For 12 point defects in crystals that contain scandium, I calculated the distance to the site's neighbours and maximum gap near the Fermi level with PBE, using the unnamed plane-wave code. The values are collected below.

| crystal | crystal structure | defect | mean distance to neighbours (Å) | max. gap near the Fermi level (eV) |
|---|---|---|---|---|
| YSc5In2N8 | R3m | S-doped, cell of 48 atoms | 2.5309 | 0.7 |
| ScAlGa4N6 | Cm | S-doped, cell of 36 atoms | 2.3453 | 1.9 |
| YScInN3 | P3m1 | Zr-doped, cell of 24 atoms | 2.2945 | 1.0 |
| Sc7InN8 | C2/m | 6.25% C | 2.2840 | 0.3 |
| Sc2Si2O7 | C2/m | Sn-doped, cell of 55 atoms | 2.2664 | 2.3 |
| ScN | P6_3/mmc | O-doped, cell of 32 atoms | 2.2254 | 0.6 |
| ScAlMgO4 | R3m | Pb-doped, cell of 28 atoms | 2.2008 | 2.2 |
| Sc2GaInN4 | P3m1 | C-doped, cell of 32 atoms | 2.1912 | 1.0 |
| Sc3AlGa2N6 | Cm | O-doped, cell of 36 atoms | 2.1239 | 2.1 |
| ScAlGa2N4 | P-42m | Ge-doped, cell of 32 atoms | 1.9254 | 2.2 |
| LuScAl2O6 | P-3m1 | N-doped, cell of 30 atoms | 1.8814 | 3.3 |
| LuScSi2O7 | C2 | F-doped, cell of 33 atoms | 1.7045 | 4.6 |

There is a general tendency for the distance to the site's neighbours to be smaller in crystals whose maximum gap near the Fermi level is larger, with some departures. An exception is S-doped ScAlGa4N6: its maximum gap near the Fermi level (1.9 eV) is larger than that of O-doped ScN (0.6 eV), yet its distance to the site's neighbours (2.3453 Å) is larger than that of O-doped ScN (2.2254 Å). The distance to the site's neighbours ranges from 1.7045 Å for F-doped LuScSi2O7 to 2.5309 Å for S-doped YSc5In2N8. A mean distance to the site's neighbours of 2.3251 Å is found for the 4 crystals that contain indium, compared with 2.0841 Å for the remainder.